**Calculated electron affinity, band gap and ionisation energy for a set of films that contain gallium**

The table below gives the electron affinity, band gap and ionisation energy of 15 films that contain gallium, all calculated with PBEsol in SIESTA. The structures used here were relaxed beforehand with PBE.

```
crystal           crystal structure    film  electron affinity (eV)  band gap (eV)  ionisation energy (eV)
NbGaC2(10-10)                P6_3mc  11.9 Å                    3.12            0.3                    3.41
ScGaN2(11-20)                  P3m1   6.8 Å                    2.23            2.0                    4.26
GaInAsN(11-20)                 P3m1   7.4 Å                    4.35            0.3                    4.67
GaInAs2(100)                     C2  14.8 Å                    4.28            0.6                    4.87
Al2Ga3SbAs4(010)               Imm2   4.1 Å                    3.71            1.2                    4.92
GaAs(110)               zinc blende   8.1 Å                    3.82            1.1                    4.93
GaInSbAs(11-20)                P3m1   6.6 Å                    4.22            0.8                    4.99
GaInAsP(11-20)                  R3m   4.1 Å                    3.49            1.8                    5.29
GaInP2(11-20)                   R3m   6.1 Å                    4.71            0.6                    5.29
Ga2PN(11-20)                   P3m1   5.3 Å                    4.40            1.0                    5.38
GaAlP2(11-20)                  P3m1   5.8 Å                    4.54            1.1                    5.65
GaN(110)                zinc blende   9.7 Å                    4.22            1.5                    5.71
GaInO3(0001)                    R-3  19.1 Å                    4.76            1.4                    6.20
AlGaO3(11-20)                   R-3   4.9 Å                    4.88            1.9                    6.79
AlGaWO6(100)                P-42_1m   6.9 Å                    5.77            1.9                    7.64
```

Of the crystals in the table, AlGaWO6(100) has the highest ionisation energy, 7.64 eV, and NbGaC2(10-10) the lowest ionisation energy, 3.41 eV. On the whole, the electron affinity is larger where the ionisation energy is higher. Not every pair follows the tendency. GaInAsP(11-20) has a higher ionisation energy than GaInAsN(11-20) (5.29 eV against 4.67 eV), yet its electron affinity of 3.49 eV is smaller than the 4.35 eV of GaInAsN(11-20). Likewise, the ionisation energy of GaN(110) is higher than that of GaInP2(11-20) (5.71 eV and 5.29 eV), yet its electron affinity is smaller, with 4.22 eV for GaN(110) and 4.71 eV for GaInP2(11-20). For the 3 crystals that contain oxygen, the ionisation energy averages 6.88 eV. The remaining crystals average 4.95 eV.